Calculated volume per atom and density of crystals of space group Pm-3n

Below are 17 crystals of space group Pm-3n. Their volume per atom and density were calculated with PBEsol. The program was VASP 6.6.1. The mean atomic mass is not a result of the calculations. It follows from the formula.

| crystal | mean atomic mass (u) | volume per atom (Å³) | density (g/cm³) |
|---|---|---|---|
| C | 12 | 6.96 | 2.87 |
| MgO | 20 | 14.51 | 2.31 |
| Al | 27 | 16.60 | 2.70 |
| Si | 28 | 14.44 | 3.23 |
| NaCl3 | 32 | 19.70 | 2.73 |
| Cr | 52 | 11.27 | 7.66 |
| Zn | 65 | 14.37 | 7.55 |
| As | 75 | 18.76 | 6.63 |
| Ti3Pt | 85 | 15.43 | 9.11 |
| Sr | 88 | 52.45 | 2.77 |
| Zr | 91 | 22.09 | 6.86 |
| Pd | 106 | 14.96 | 11.81 |
| Cd | 112 | 21.31 | 8.76 |
| In | 115 | 26.21 | 7.27 |
| Te | 128 | 27.35 | 7.75 |
| Hf | 178 | 21.35 | 13.88 |
| Tl | 204 | 29.05 | 11.68 |

The volume per atom ranges from 6.96 Å³ for C to 52.45 Å³ for Sr. The volume per atom and the mean atomic mass tend to rise together. There may be exceptions. An exception is Sr. Its volume per atom of 52.45 Å³ is larger than the 21.35 Å³ of Hf. Its mean atomic mass of 88 u is lower than the 178 u of Hf.